Crystals that contain carbon compared by minimum optical phonon frequency and formation energy

We calculated the minimum optical phonon frequency and formation energy for 11 crystals that contain carbon, using SevenNet-l3i5 in SevenNet, and collected the results in the table that follows.

| crystal | min. optical phonon at Γ (cm⁻¹) | formation energy (eV/atom) |
|---|---|---|
| Hf2Sn2Pb3C3 (R3m) | -46.01 | 0.954 |
| Pd2BC2 (I4/mmm) | 29.45 | 0.782 |
| Cd3TeC (Pmmm) | -35.16 | 0.456 |
| MgScInC (P-6m2) | 36.03 | -0.169 |
| TaNbC2 (P-3m1) | 100.46 | -0.219 |
| ZrVWC2 (R3m) | 105.91 | -0.402 |
| ErRh3C (Pm-3m) | 98.78 | -0.574 |
| Ta3V3C2N (P3) | 105.24 | -0.618 |
| HfTaSiC (R3m) | 100.18 | -0.701 |
| TiTaSiC (R3m) | 158.70 | -0.741 |
| TiNb2CN2 (P-6m2) | 104.93 | -0.860 |

On the whole, the higher the formation energy, the lower the minimum optical phonon frequency, as a rule rather than without fail. An exception is ZrVWC2: its formation energy is higher than that of HfTaSiC (-0.402 eV/atom against -0.701 eV/atom), yet its minimum optical phonon frequency is higher (105.91 cm⁻¹ against 100.18 cm⁻¹). If you split the table, the 4 crystals that contain tantalum come to a mean formation energy of -0.570 eV/atom, and the rest to 0.027 eV/atom. A quick word on the negative numbers below. They are imaginary phonon frequencies written with a minus sign, and having even one of them means this form of the structure is not stable.